# Computed change in volume per atom and distance to the site's neighbours of selected point defects in crystals that contain sulfur

For 18 point defects in crystals that contain sulfur, we calculated the change in volume per atom and distance to the site's neighbours with CHGNet 0.3.0, using the chgnet package, and collect the results in the following table.

| crystal | crystal structure | defect | change in volume (%) | mean distance to neighbours (Å) |
|---|---|---|---|---|
| Co3Pb2S2 | R-3m | 12.5% Al | −2.36 | 2.735 |
| Cd5Te4S | R3m | As-doped, cell of 30 atoms | −1.34 | 2.633 |
| KBiS2 | R-3m | Sb-doped, cell of 28 atoms | 3.72 | 3.357 |
| Zn5HgTeS5 | P3m1 | Li-doped, cell of 36 atoms | 0.01 | 2.425 |
| MgCdTeS | P3m1 | Ga-doped, +1% biaxial strain in the (0001) plane, cell of 36 atoms | −0.43 | 2.606 |
| CuInS2 | I-42d | Ir-doped, cell of 40 atoms | −1.90 | 2.292 |
| Zn2HgSeS2 | P3m1 | Au-doped, cell of 36 atoms | −0.87 | 2.552 |
| BaS | rock salt | 12.5% La | −3.40 | 3.017 |
| MgS | rock salt | 12.5% As | 1.90 | 2.719 |
| PbS | rock salt | Au-doped, cell of 32 atoms | 1.09 | 3.122 |
| Rb2GeS3 | C2/m | 16.7% Br | 7.34 | 3.228 |
| Mg3HgSe2S2 | P3m1 | 25% As | 0.40 | 2.622 |
| BaCa2S3 | P-3m1 | Br-doped, cell of 24 atoms | 0.41 | 3.054 |
| GaCuS2 | I-42d | Hg-doped, cell of 32 atoms | 1.45 | 2.556 |
| KCrS2 | R-3m | 25% Sr | −1.27 | 3.058 |
| Ni3S4 | Fd-3m | 16.7% Ga | 4.62 | 2.412 |
| FePS | P2_1/c | 12.5% Si | 1.23 | 2.318 |
| Li2S | antifluorite | 12.5% Cl | 2.04 | 2.642 |

Of all entries, Rb2GeS3 with 16.7% Br shows the largest change in volume per atom, at 7.34 %, while BaS with 12.5% La shows the smallest change in volume per atom, at −3.40 %. Knowing the distance to the site's neighbours of a crystal in this set tells one little about its change in volume per atom.